## Table of minimum direct gap and volume per atom for elemental crystals

The table lists 8 elemental crystals. For each, it gives the minimum direct gap and volume per atom. All values were calculated with rSCAN in GPAW.

| crystal | structure | minimum direct gap (eV) | volume per atom (Å³) |
|---|---|---|---|
| Ge | P6_3/mmc | 0.262 | 22.8 |
| Ge | diamond | 0.331 | 22.9 |
| Te | P3_121 | 0.534 | 36.1 |
| Si | P6_3/mmc | 1.355 | 20.1 |
| C | Ia-3 | 2.719 | 5.5 |
| Si | diamond | 2.731 | 20.1 |
| C | P6_3/mmc | 5.222 | 5.6 |
| C | diamond | 5.875 | 5.6 |

- A larger minimum direct gap mostly goes with a smaller volume per atom. The link is not strict.
- An exception is Te compared with Ge (P6_3/mmc). Its minimum direct gap is larger: 0.534 eV versus 0.262 eV. Its volume per atom is larger: 36.1 Å³ versus 22.8 Å³.
- The top value of the volume per atom belongs to Te: 36.1 Å³. The bottom value belongs to C (Ia-3): 5.5 Å³.
- Compare C (Ia-3) with Si (diamond). The minimum direct gap is almost equal, 2.719 eV against 2.731 eV. The volume per atom is not: 5.5 Å³ against 20.1 Å³.